A table of crystals that contain indium with their Debye temperature and shear modulus

The table below lists the Debye temperature and shear modulus of 14 crystals that contain indium, as calculated with MACE-MPA-0 in MACE. The mean atomic mass requires no calculation of the kind described above, since it is fixed by the formula.

| crystal | structure | elastic Debye temperature (K) | mean atomic mass (u) | shear modulus (GPa) |
|---|---|---|---|---|
| LaInPd | P-62m | 211.15 | 120.05 | 27.5 |
| AlGaIn2Sb4 | P-42m | 208.60 | 101.67 | 20.7 |
| Ca3In3CdPb | R-3m | 155.13 | 98.04 | 11.4 |
| In4As3P | P-43m | 227.64 | 89.38 | 22.5 |
| In3AsPN | Cm | 248.34 | 77.39 | 24.8 |
| Lu2In3N5 | Immm | 465.61 | 76.44 | 107.5 |
| CuInS2 | Aem2 | 254.90 | 60.62 | 20.9 |
| Al2In3P5 | Imm2 | 356.84 | 55.33 | 36.6 |
| LiInO | P4/mmm | 329.18 | 45.92 | 31.2 |
| MgGa2In2CdO8 | Cm | 401.58 | 45.27 | 46.4 |
| Ga3InB2P6 | C2 | 403.81 | 44.29 | 41.6 |
| AlGa4In3O12 | P-3m1 | 492.93 | 42.12 | 67.7 |
| In2Si3O9 | P6_3/mcm | 463.05 | 32.71 | 44.4 |
| ScInC3N6 | R3c | 425.61 | 25.44 | 28.3 |

Among these crystals, Lu2In3N5 has the highest shear modulus and Ca3In3CdPb the lowest. On the whole, crystals with a higher shear modulus also have a higher Debye temperature. One exception is LaInPd. Its shear modulus of 27.5 GPa exceeds the 20.9 GPa of CuInS2, while its Debye temperature, at 211.15 K, is lower than that of CuInS2, at 254.90 K.